### Calculated values of formation energy and mean nearest-neighbour distance across crystals of space group P4/mmm that contain nickel

We report the formation energy and mean nearest-neighbour distance of 7 crystals of space group P4/mmm that contain nickel. Every value results from a calculation with PW91 in SIESTA.

\begin{tabular}{lrr}
\hline
crystal & formation energy (eV/atom) & mean nearest-neighbour distance (Å) \\
\hline
Al2NiRh & -0.8613 & 2.54 \\
Al2NiRu & -0.7100 & 2.56 \\
Al2NiCu & -0.4543 & 2.53 \\
FeNi & -0.0893 & 2.52 \\
NiCu9Pt2 & -0.0780 & 2.57 \\
NiW & 0.0584 & 2.67 \\
NiCu & 0.0661 & 2.49 \\
\hline
\end{tabular}

The entries do not reveal a consistent dependence of the mean nearest-neighbour distance on the formation energy. The largest mean nearest-neighbour distance belongs to NiW (2.67 Å) and the smallest mean nearest-neighbour distance to NiCu (2.49 Å).